We calculated the band gap, volume per atom and lattice parameter c of 10 crystals of space group R-3c with PBEsol. The runs were done in CP2K. The table below collects the results. The mean atomic mass follows from the composition. It is not an output of the calculations.

| crystal | band gap (eV) | volume per atom (Å³) | c (Å) | mean atomic mass (u) |
|---|---|---|---|---|
| LiBiSe3 | 0.000 | 24.7 | 14.1481 | 91 |
| LiBiS3 | 0.000 | 22.0 | 14.1879 | 62 |
| LuScO3 | 2.899 | 13.2 | 14.4155 | 54 |
| LiBiO3 | 0.428 | 12.5 | 14.3318 | 53 |
| InF3 | 3.838 | 14.8 | 14.7306 | 43 |
| ScGaO3 | 3.797 | 10.4 | 12.8416 | 33 |
| SeO3 | 0.602 | 9.9 | 12.3637 | 32 |
| ZnCO3 | 3.577 | 9.4 | 14.9717 | 25 |
| AlF3 | 7.671 | 10.9 | 12.5896 | 21 |
| ScBO3 | 4.258 | 10.0 | 15.2634 | 21 |

LiBiSe3 has the largest volume per atom in the table, at 24.7 Å³. ZnCO3 has the smallest, at 9.4 Å³. In most cases, the crystals with a larger volume per atom also have a higher mean atomic mass.

AlF3 and SeO3 form an exception. AlF3 leads in volume per atom, with 10.9 Å³ against 9.9 Å³. Its mean atomic mass is lower nonetheless, with 21 u against 32 u. The 3 crystals that contain bismuth have a mean volume per atom of 19.7 Å³. The remaining crystals average 11.2 Å³.

PBEsol usually gives band gaps that are smaller than measured.